Using MACE-MPA-0 as implemented in MACE 0.3.16, the transverse speed of sound and formation energy were calculated for 11 crystals of space group R3m that contain sulfur. The results are shown below.

| crystal | transverse speed of sound (km/s) | formation energy (eV/atom) |
|---|---|---|
| Mn4Te2SeS | 1.9 | −0.28 |
| Mg2Zn2CdS5 | 2.5 | −1.00 |
| Hg4Te2SeS | 1.4 | −0.16 |
| Sn2Pb3Se4S | 1.7 | −0.51 |
| Zn4Te2SeS | 2.0 | −0.58 |
| Cd4HgS5 | 1.7 | −0.54 |
| InCdSbS | 1.8 | −0.34 |
| Hg5Se2S3 | 1.4 | −0.16 |
| Zn3Be2Se4S | 2.6 | −0.72 |
| Cd4Te2SeS | 1.6 | −0.53 |
| Zn2Hg2SeS3 | 1.8 | −0.44 |

Crystals with a higher transverse speed of sound mostly have a lower formation energy. Check Mn4Te2SeS and Cd4Te2SeS for yourself. Mn4Te2SeS has the higher transverse speed of sound (1.9 km/s, against 1.6 km/s for Cd4Te2SeS), yet its formation energy (−0.28 eV/atom) is higher than that of Cd4Te2SeS (−0.53 eV/atom). When one element is replaced by the one below it in the periodic table, the formation energy goes up each time (Zn4Te2SeS −0.58 eV/atom, Cd4Te2SeS −0.53 eV/atom, Hg4Te2SeS −0.16 eV/atom).